Calculated densities of states near the Fermi level of crystals of space group P6_3/mmc

I computed the densities of states near the Fermi level of 9 crystals of space group P6_3/mmc at the MS2 level with GPAW, and the table below summarizes the values. The structures used here are those obtained from an earlier relaxation with r2SCAN. Note on the mean atomic mass: it follows from the formula and does not depend on the calculations.

```
crystal,mean atomic mass (u),DOS within 0.2 eV of the Fermi level (states/eV per atom)
InAg2,110.19,0.22
Cu3Sn,77.34,0.26
BaTiTe3,113.60,0.40
Al3Ag,47.20,0.43
Al3Ir,68.29,0.24
InAu2,169.59,0.24
TlSe,141.68,0.51
InNi2,77.40,0.68
Ir2Si,137.51,0.47
```

In this set, the density of states near the Fermi level is highest for InNi2 and lowest for InAg2. The mean atomic mass and the density of states near the Fermi level do not appear to be related in any clear way here.